**A look at bulk modulus, minimum optical phonon frequency and Poisson's ratio across crystals that contain tin**

We calculated bulk modulus, minimum optical phonon frequency and Poisson's ratio for 9 crystals that contain tin with SevenNet-l3i5, using SevenNet, and put the results in the table below.

```
crystal	bulk modulus (GPa)	min. optical phonon at Γ (cm⁻¹)	Poisson's ratio
Ba2ZrSnO6 (P4/mmm)	147.16	79.42	0.245
AlGaSnO5 (P2/m)	149.62	66.30	0.298
Zr5AuSn3 (P6_3/mcm)	104.14	-35.11	0.321
Ca2ZrSnO6 (Pm)	115.88	45.12	0.333
Zn2SnTeSe2 (P-3m1)	54.08	-70.84	0.344
Hf2SiSnO8 (I-4m2)	195.52	66.25	0.345
SiGeSnN4 (P2_1/m)	160.80	76.68	0.345
FePdSn2 (P6/mmm)	99.35	15.47	0.374
Sn2CO (R-3m)	110.71	-285.30	0.435
```

In most cases, a crystal with a higher bulk modulus also has a higher minimum optical phonon frequency. It doesn't hold for Hf2SiSnO8 compared with Ba2ZrSnO6. Its bulk modulus is higher (195.52 GPa against 147.16 GPa), yet its minimum optical phonon frequency, at 66.25 cm⁻¹, is lower than that of Ba2ZrSnO6, at 79.42 cm⁻¹. The highest minimum optical phonon frequency in the table belongs to Ba2ZrSnO6, at 79.42 cm⁻¹, and the lowest to Sn2CO, at -285.30 cm⁻¹.

Keep in mind what a negative entry means here. It is an imaginary phonon frequency, and it signals that the crystal is not stable in the form we computed.